Band gap, electron affinity and ionisation energy for a set of films with (0001) faces

Below are 14 films with (0001) faces with their band gap, electron affinity and ionisation energy. I computed every value in GPAW 26.7.0 at the HSE06@PBE level. I took the crystal structures as relaxed with r2SCAN and did not relax them again.

```
crystal        crystal structure              film  band gap (eV)  electron affinity (eV)  ionisation energy (eV)
SnO2(0001)                P3_221            12.5 Å            3.2                    5.43                   8.635
SiO2(0001)                P3_221             7.3 Å            5.6                    4.17                   9.803
Si3As3N(0001)             P6_3/m             5.7 Å            1.6                    4.15                   5.737
SiSn(0001)                 P-6m2  20.9 Å, H-capped            0.7                    3.81                   4.551
ZnSnO3(0001)                 R-3             4.7 Å            4.2                    3.75                   7.957
Ga2O3(0001)                 R-3c             6.7 Å            4.7                    3.47                   8.196
Si3N4(0001)               P6_3/m             5.9 Å            3.7                    3.28                   7.013
SiGe(0001)                 P-6m2   6.5 Å, H-capped            1.7                    3.22                   4.898
BeF2(0001)                P3_121             8.7 Å            9.4                    2.10                  11.547
LaCl3(0001)               P6_3/m             4.4 Å            7.2                    2.02                   9.246
LuOF(0001)                  R-3m             6.2 Å            6.1                    1.78                   7.847
LuInO3(0001)                 R-3             9.8 Å            3.7                    1.44                   5.119
LaOF(0001)                  R-3m             6.7 Å            5.8                    0.90                   6.702
C(0001)                 P6_3/mmc  10.4 Å, H-capped            3.1                    0.68                   3.775
```

The band gap ranges from 0.7 eV for SiSn(0001) up to 9.4 eV for BeF2(0001). As a rule, the ionisation energy is higher where the band gap is larger, though not in every case. This does not hold for LaOF(0001) and SnO2(0001): LaOF(0001) has the larger band gap of the two, 5.8 eV against 3.2 eV, and still the lower ionisation energy, 6.702 eV against 8.635 eV.